For 11 crystals of space group Pmm2, the density, volume per atom and minimum optical phonon frequency were calculated in SevenNet 0.13.0 with SevenNet-0. The results are tabulated here.

| crystal | density (g/cm³) | volume per atom (Å³) | min. optical phonon at Γ (cm⁻¹) |
|---|---|---|---|
| Ru11Mo | 11.797 | 14.17 | −115 |
| AlCd3Ni3As | 7.988 | 15.99 | 39 |
| NbSnPb2O6 | 7.278 | 16.47 | −94 |
| Ba2NbBiO6 | 6.095 | 18.32 | −144 |
| Ba2SrTi3O9 | 5.456 | 13.18 | −39 |
| Sr2NbBiO6 | 5.408 | 17.60 | −85 |
| Ta3NbS10 | 4.995 | 22.71 | −97 |
| AlGa3Sb2As2 | 4.887 | 26.74 | 49 |
| Ca2NbBiO6 | 4.681 | 16.96 | −153 |
| ZrNb3O8 | 3.543 | 19.45 | 20 |
| KScTi2O6 | 3.521 | 13.01 | −87 |

Sorting by the density gives no recognizable order in the minimum optical phonon frequency. The 3 crystals that contain bismuth have a mean minimum optical phonon frequency of −127 cm⁻¹, the others one of −40 cm⁻¹.

The table lists phonon frequencies, with imaginary ones written as negative numbers. A single imaginary frequency is enough to show that the structure is not stable in this form. Caveat: makeability is not tested here, and some of these crystals exist only on paper.